**Calculated change in volume per atom, maximum gap near the Fermi level and distance to the site's neighbours for point defects in crystals that contain copper**

Below are the change in volume per atom, maximum gap near the Fermi level and distance to the site's neighbours of 9 point defects in crystals that contain copper, each calculated with HSE06 using the unnamed plane-wave code.

```
crystal      crystal structure                      defect  change in volume (%)  max. gap near the Fermi level (eV)  mean distance to neighbours (Å)
BaCu2O2               I4_1/amd   P-doped, cell of 30 atoms                   4.4                               1.151                            2.117
In3CuAs2Te2              P-4m2  Hg-doped, cell of 32 atoms                   3.0                               0.327                            2.822
Zn2AlCuTe4               I-42m  Pb-doped, cell of 40 atoms                   2.1                               1.058                            2.966
GaInCuAgSe4                I-4  Zn-doped, cell of 32 atoms                   1.7                               0.879                            2.497
Cu2ZnSnSe4                 I-4  Te-doped, cell of 32 atoms                   1.1                               0.687                            2.714
In3CuP2Te2               P-4m2  Si-doped, cell of 32 atoms                   0.4                               0.800                            2.560
InCuSiSe4                  I-4   B-doped, cell of 35 atoms                  −1.6                               2.094                            2.065
Cu2ZnSnS4                  I-4  Si-doped, cell of 40 atoms                  −1.9                               1.624                            2.158
InCuTe2                  I-42d   S-doped, cell of 32 atoms                  −2.1                               0.995                            2.454
```

Crystals with a larger distance to the site's neighbours mostly have a smaller maximum gap near the Fermi level, though not in every case. Pb-doped Zn2AlCuTe4 and Si-doped In3CuP2Te2 do not fit the tendency. With 2.966 Å against 2.560 Å, Pb-doped Zn2AlCuTe4 has the larger distance to the site's neighbours, while its maximum gap near the Fermi level of 1.058 eV is larger than the 0.800 eV of Si-doped In3CuP2Te2. The 4 crystals that contain tellurium have a mean maximum gap near the Fermi level of 0.795 eV. The others average 1.287 eV. The maximum gap near the Fermi level is largest for B-doped InCuSiSe4 and smallest for Hg-doped In3CuAs2Te2, at 2.094 eV and 0.327 eV respectively.